**Crystals that contain cadmium compared by minimum direct gaps**

For 9 crystals that contain cadmium, the minimum direct gaps were computed with mBJ, using VASP. The results are given in the table. All structures used here were first relaxed with PBE. No calculation was needed for the mean atomic mass, since it follows from the formula.

| crystal | structure | minimum direct gap (eV) | mean atomic mass (u) |
|---|---|---|---|
| K2CdSe2O6 | R-3m | 5.356 | 40.4 |
| MgZn2CdO4 | Pm | 2.474 | 41.4 |
| MgZn2CdS4 | Pm | 3.410 | 49.5 |
| Sr2CdP2 | Ibam | 1.734 | 69.9 |
| MgZn2CdSe4 | Pm | 2.561 | 72.9 |
| Cd3SeS2 | P3m1 | 2.052 | 80.1 |
| ZnCd5Se5S | Pm | 1.898 | 87.9 |
| Cd2TeS | P-4m2 | 1.648 | 96.1 |
| ZnCdTe2 | P3m1 | 1.810 | 108.2 |

Of all the crystals listed, K2CdSe2O6 has the largest minimum direct gap, at 5.356 eV. The smallest value belongs to Cd2TeS, at 1.648 eV. Crystals with a higher mean atomic mass mostly have a smaller minimum direct gap, though this is a tendency and not a strict rule. Cd3SeS2 and Sr2CdP2 go against this trend. Cd3SeS2 has the higher mean atomic mass of the two (80.1 u against 69.9 u), yet its minimum direct gap (2.052 eV) is larger than that of Sr2CdP2 (1.734 eV). The series MgZn2CdO4 2.474 eV, MgZn2CdS4 3.410 eV, MgZn2CdSe4 2.561 eV replaces one element by the next one down its group each time. The minimum direct gap does not follow a steady trend along it.